Results for crystals that contain oxygen: minimum direct gaps

Listed below are the minimum direct gaps of 13 crystals that contain oxygen, as calculated with r2SCAN+rVV10 in VASP. The structures used here come from an earlier relaxation with PBE. Unlike the other columns, the mean atomic mass is simply worked out from the formula.

| crystal | minimum direct gap (eV) | mean atomic mass (u) |
|---|---|---|
| KHf2BiO6 (Pmm2) | 3.651 | 70.11 |
| BaCO3 (R3m) | 4.985 | 39.47 |
| TiMnO3 (R-3) | 1.928 | 30.16 |
| ScInO3 (P6_3/mmc) | 2.685 | 41.55 |
| ZrHfO4 (I4_1/a) | 4.888 | 55.62 |
| Ca2ZrTiO6 (Amm2) | 3.800 | 31.52 |
| SrZrO3 (cubic perovskite) | 4.165 | 45.37 |
| SrZrTiSnO6 (F-43m) | 2.849 | 44.14 |
| ZrHfPb2O6 (P4/mmm) | 2.753 | 78.01 |
| In2O3 (P6/mmm) | 1.165 | 55.53 |
| AlAsO4 (P3_221) | 4.405 | 27.65 |
| Al2GaInO6 (R3) | 3.534 | 33.45 |
| ScAlO3 (Cc) | 4.423 | 23.99 |

The largest minimum direct gap in the table belongs to BaCO3, with 4.985 eV, and the smallest to In2O3, with 1.165 eV. In this table, the mean atomic mass and the minimum direct gap show no clear relation. The mean minimum direct gap is 2.461 eV for the 3 crystals that contain indium and 3.785 eV for all others. These calculations say nothing about whether every crystal here can be made, and some are known only on paper.